**Worked example: density of states near the Fermi level and work function of films that contain tantalum**

In this example, 7 films that contain tantalum are compared. Their density of states near the Fermi level and work function were calculated with rev-vdW-DF2, using CP2K 2026.2. Before these calculations, the crystal structures had been relaxed with LDA.

| crystal | crystal structure | film | DOS within 0.2 eV of the Fermi level (states/eV per atom) | work function (eV) |
|---|---|---|---|---|
| Ta10Bi2As3P5(010) | – | 8 Å, Bi at the surface | 0.436 | 4.62 |
| Ta2AsP(010) | – | 8 Å, As at the surface | 0.632 | 4.94 |
| TaVC2(10-10) | R-3m | 3.5 Å | 0.582 | 4.20 |
| TaMo4(110) | I4/m | 14.9 Å | 0.596 | 4.06 |
| Ta10Sb2As3P5(010) | – | 8 Å, Sb at the surface | 0.589 | 4.86 |
| Ta10Ge2As3P5(010) | – | 8 Å, Ge at the surface | 0.621 | 4.88 |
| Ta2Nb2BC(10-10) | P-3m1 | 10.8 Å | 0.710 | 3.65 |

From these values, no clear connection between density of states near the Fermi level and work function can be drawn. The 4 crystals that contain phosphorus have a mean work function of 4.83 eV. For the others, a mean of 3.97 eV is found. For Ta2AsP(010), the work function is largest in the table, at 4.94 eV. For Ta2Nb2BC(10-10), it is smallest, at 3.65 eV.